This page collects calculated density, lattice parameter b and mean nearest-neighbour distance for 9 crystals of space group Pm that contain arsenic. The calculations used PET-OMat-S+D3(BJ) in UPET. Note on the mass column: these values come from the formulas, not from the calculations.

| crystal | density (g/cm³) | b (Å) | mean nearest-neighbour distance (Å) | mean atomic mass (u) |
|---|---|---|---|---|
| Al4SbAsP2 | 3.3 | 4.0068 | 2.4116 | 46 |
| Al4Ga3InAs2P6 | 3.7 | 3.9252 | 2.3764 | 48 |
| Ga3AlAs4 | 4.9 | 4.0062 | 2.4556 | 67 |
| Ga4SbAsP2 | 4.9 | 4.0116 | 2.4070 | 67 |
| Sn2AsPCl2 | 3.9 | 4.0130 | 2.4430 | 69 |
| AlGaInSbAs2 | 5.0 | 4.2309 | 2.5290 | 81 |
| In4SbAsP2 | 5.2 | 4.3192 | 2.6007 | 90 |
| Al2Ga2In2Sb5As | 5.1 | 4.3864 | 2.6300 | 92 |
| Bi2SbAsTe3Se3 | 7.1 | 4.1471 | 2.8880 | 123 |

In this table, mean atomic mass and mean nearest-neighbour distance tend to rise together. Compare Al4Ga3InAs2P6 (mean atomic mass 48 u, mean nearest-neighbour distance 2.3764 Å) with Al4SbAsP2 (mean atomic mass 46 u, mean nearest-neighbour distance 2.4116 Å). Here the crystal with the higher mean atomic mass has the smaller mean nearest-neighbour distance.

Not every crystal here is known to be makeable. Calculations like these cannot settle that. Some exist only on paper.